The following table gathers calculated maximum zone-centre phonon frequency without LO shift, density, minimum optical phonon frequency and mean nearest-neighbour distance for 13 crystals of space group Amm2 that contain oxygen. The calculations were performed in MACE at the MACE-MPA-0 level.

| crystal | max. phonon at Γ, no LO shift (cm⁻¹) | density (g/cm³) | min. optical phonon at Γ (cm⁻¹) | mean nearest-neighbour distance (Å) |
|---|---|---|---|---|
| Na12In2CuAgO8 | 588.9 | 2.99 | 35 | 2.1826 |
| Na12CuAgHg2O8 | 589.3 | 3.60 | −33 | 2.2019 |
| Ti5NbO10 | 533.6 | 4.26 | 36 | 1.9497 |
| ZrSiGe2O6 | 846.7 | 4.46 | −156 | 1.8369 |
| KLaZr2O6 | 753.0 | 5.14 | −35 | 2.1996 |
| BaTi2SnO6 | 640.3 | 5.52 | −29 | 1.9967 |
| WSiO5 | 852.9 | 5.76 | −131 | 1.8382 |
| WGeO5 | 818.9 | 6.09 | 81 | 1.8902 |
| WSnO5 | 838.1 | 6.26 | −61 | 1.9250 |
| NaLaRu2O6 | 609.4 | 6.33 | 90 | 2.0959 |
| Ba2NbPbO6 | 677.8 | 6.60 | 37 | 2.1605 |
| WPbO5 | 841.3 | 7.10 | −97 | 1.9571 |
| PbTiO3 | 586.6 | 7.68 | 60 | 1.9860 |

At 90 cm⁻¹, the minimum optical phonon frequency of NaLaRu2O6 is the highest in the table, whereas that of ZrSiGe2O6, at −156 cm⁻¹, is the lowest. There is a general tendency for the minimum optical phonon frequency to be lower in those crystals whose maximum zone-centre phonon frequency without LO shift is higher. The tendency does not hold for WGeO5 and Na12CuAgHg2O8. Although the maximum zone-centre phonon frequency without LO shift of WGeO5 is higher (818.9 cm⁻¹ as against 589.3 cm⁻¹), its minimum optical phonon frequency of 81 cm⁻¹ is higher than the −33 cm⁻¹ of Na12CuAgHg2O8. Likewise, NaLaRu2O6 has a higher maximum zone-centre phonon frequency without LO shift than Ti5NbO10 (609.4 cm⁻¹ and 533.6 cm⁻¹ respectively), but the minimum optical phonon frequency of NaLaRu2O6, at 90 cm⁻¹, is higher than that of Ti5NbO10, at 36 cm⁻¹. No monotonic trend in minimum optical phonon frequency is seen in the series WSiO5 −131 cm⁻¹, WGeO5 81 cm⁻¹, WSnO5 −61 cm⁻¹, WPbO5 −97 cm⁻¹, although only one element changes, moving down its group. Where a phonon frequency in the table is negative, it stands for an imaginary frequency. Such a frequency means that the crystal is not stable in the structure considered.